### Crystals of three elements and their net spin moment per atom and formation energy

Using the unnamed code at the HSE06 level, we obtain the net spin moment per atom and formation energy for 8 crystals of three elements. The table below summarizes them.

| crystal | structure | net moment per atom (μB) | formation energy (eV/atom) |
|---|---|---|---|
| Gd3GaO6 | R3 | 2.100 | -3.04 |
| Mg4VO5 | I4/m | 0.300 | -2.73 |
| Mg2NiO3 | Immm | 0.000 | -2.37 |
| Ir3WO8 | Immm | 0.084 | -1.12 |
| MnCo5Pt2 | I4/mmm | 1.857 | -0.46 |
| Ti2Al5Ag | Amm2 | 0.158 | -0.31 |
| Fe2PtSn | F-43m | 1.525 | -0.26 |
| CoPtH6 | R-3 | 0.125 | 0.08 |

Knowing the net spin moment per atom of a crystal in this table tells little about its formation energy. A mean formation energy of -2.31 eV/atom characterizes the 4 crystals that contain oxygen, compared with -0.24 eV/atom for the others. The formation energy spans a range from -3.04 eV/atom for Gd3GaO6 to 0.08 eV/atom for CoPtH6.